Below are 15 crystals of space group P-3m1 with their volume per atom, maximum zone-centre phonon frequency without LO shift and formation energy. The values come from calculations with SevenNet-l3i5, run in SevenNet. The mean atomic mass needs no calculation. The formula alone fixes it.

| crystal | volume per atom (Å³) | max. phonon at Γ, no LO shift (cm⁻¹) | mean atomic mass (u) | formation energy (eV/atom) |
|---|---|---|---|---|
| CaAl2C2 | 13.24 | 551 | 23.6 | −0.2833 |
| Na2AlGaO4 | 12.07 | 670 | 25.8 | −1.8596 |
| Mg3ZrSn2O9 | 13.88 | 890 | 36.4 | −1.9032 |
| AlInCu2O4 | 12.15 | 741 | 41.6 | −1.5179 |
| Cu2SiSnO4 | 12.45 | 644 | 42.2 | −0.9645 |
| Ba2SrTi3O9 | 12.85 | 733 | 43.3 | −3.0984 |
| Hf3V3Al6C10 | 10.97 | 854 | 44.1 | −0.4435 |
| Co2IrSi6 | 13.63 | 398 | 53.2 | −0.4952 |
| CoCu | 11.46 | 355 | 61.2 | 0.0249 |
| ZrVPb2S6 | 24.30 | 365 | 74.9 | −0.7877 |
| Ta3Mo3Si2C4 | 12.66 | 567 | 77.9 | −0.3175 |
| MgMn2Te3 | 25.20 | 156 | 86.2 | −0.3270 |
| GaIn2Sb3 | 27.56 | 102 | 110.8 | 0.0109 |
| Cr3NiBi4 | 22.98 | 182 | 131.3 | 0.2747 |
| Al2Pt9Ge | 15.25 | 225 | 156.9 | −0.5617 |

Where the formation energy is higher, the maximum zone-centre phonon frequency without LO shift is mostly lower. This does not hold for CaAl2C2 and Al2Pt9Ge. CaAl2C2 has the higher formation energy of the two, −0.2833 eV/atom against −0.5617 eV/atom. Its maximum zone-centre phonon frequency without LO shift of 551 cm⁻¹ is higher than the 225 cm⁻¹ of Al2Pt9Ge. Crystals that contain oxygen, 5 of them, have a mean formation energy of −1.8687 eV/atom. The remaining ones have a mean of −0.2905 eV/atom. At 0.2747 eV/atom, the formation energy of Cr3NiBi4 is the highest here. The formation energy of Ba2SrTi3O9, −3.0984 eV/atom, is the lowest.